I calculated the minimum direct gaps for 12 crystals that contain silicon with RPBE, using GPAW 26.7.0, and put the results in the table below. The crystal structures were relaxed beforehand with a different method, PBE. The mean atomic mass column comes straight from the formula, not from the calculations.

| crystal | structure | minimum direct gap (eV) | mean atomic mass (u) |
|---|---|---|---|
| SiO2 | P6_222 | 5.98 | 20.03 |
| HfSiC2 | P6_3mc | 1.12 | 57.65 |
| Mg2SiSnO6 | R3 | 3.60 | 29.14 |
| ZrSi5C6 | P3m1 | 1.03 | 25.31 |
| Si5GeSnC5 | R3 | 2.21 | 32.65 |
| Mg2TiSiO6 | R3 | 3.50 | 22.06 |
| Sc2Si2O7 | C2/m | 4.54 | 23.46 |
| Y2Si2O7 | C2/m | 5.14 | 31.45 |
| Si2SnO6 | C222 | 3.24 | 30.10 |
| SiSnC2 | P6_3mc | 2.38 | 42.70 |
| SiO2 | P6_422 | 6.07 | 20.03 |
| SiPbC2 | R3m | 0.69 | 64.83 |

- SiO2 (P6_422) has the largest minimum direct gap in the table (6.07 eV), and SiPbC2 has the smallest minimum direct gap (0.69 eV).
- Crystals with a higher mean atomic mass mostly have a smaller minimum direct gap, though not in every case.
- Y2Si2O7 and ZrSi5C6 go against it. The mean atomic mass of Y2Si2O7 is higher than that of ZrSi5C6 (31.45 u and 25.31 u), but the minimum direct gap of Y2Si2O7 is larger: 5.14 eV compared with 1.03 eV.
- Taking the 7 crystals that contain oxygen as one group, their mean minimum direct gap is 4.58 eV, while the other crystals average 1.49 eV.

Bear in mind that some of these crystals exist only on paper, and calculations like these don't show which ones can be made.